The table below lists the substitution energy and density of states near the Fermi level of 7 point defects in crystals that contain hafnium, all calculated with PBE+D3(BJ) in VASP.

\begin{tabular}{lrrrr}
\hline
crystal & crystal structure & defect & substitution energy (eV) & DOS within 0.4 eV of the Fermi level (states/eV per atom) \\
\hline
HfTaSeS3 & P3m1 & Y-doped, cell of 24 atoms & 0.33 & 0.33 \\
HfTiSe4 & P-3m1 & V-doped, cell of 24 atoms & 1.63 & 0.32 \\
HfTeS & P3m1 & Bi-doped, cell of 27 atoms & 1.34 & 0.29 \\
HfTe2 & CdI2 type & In-doped, cell of 27 atoms & 2.57 & 0.31 \\
Hf3TeSe4S & P3m1 & Sb-doped, cell of 36 atoms & 1.24 & 0.20 \\
Hf3Te2Se4 & P-3m1 & As-doped, cell of 36 atoms & 0.84 & 0.22 \\
HfSnTe2S2 & P3m1 & Ga-doped, −0.5\% biaxial strain in the (0001) plane, cell of 24 atoms & -0.25 & 0.29 \\
\hline
\end{tabular}

There is no obvious connection between the substitution energy and the density of states near the Fermi level across these crystals. In-doped HfTe2 has the highest substitution energy in the table at 2.57 eV, while Ga-doped HfSnTe2S2 has the lowest at -0.25 eV. Taking only the 4 crystals that contain sulfur, the average substitution energy is 0.67 eV, compared with 1.68 eV for those that do not.

The defects are neutral, and their energies refer to atoms exchanged with the pure elements.